Calculated mean nearest-neighbour distance and surface energy of films that contain zinc

We calculate the mean nearest-neighbour distance and surface energy of 9 films that contain zinc with PET-MAD-S 1.6, using UPET, and collect the values in the table below.

```
crystal           crystal structure    film  mean nearest-neighbour distance (Å)  surface energy (J/m²)
LaZn(110)                 CsCl type   5.3 Å                                 3.09                  0.852
BaZnPdSb2(110)               P4/nmm   7.1 Å                                 2.84                  0.638
Zn4CdTe4S(100)                 Imm2   8.7 Å                                 2.50                  0.348
Zn3Cd2TeSe4(100)               Imm2   8.5 Å                                 2.49                  0.344
ZnCdSeS(11-20)                  R3m   8.1 Å                                 2.37                  0.427
Zn5Se2S3(11-20)                 R3m   5.9 Å                                 2.30                  0.498
Zn3BeSeS3(11-20)                R3m   7.5 Å                                 2.21                  0.419
ZnO(100)                   P4_2/mnm  11.0 Å                                 1.90                  0.761
ZnWO4(001)                     P2/c   7.4 Å                                 1.83                  1.194
```

Sorting by surface energy leaves the mean nearest-neighbour distance without a recognizable pattern.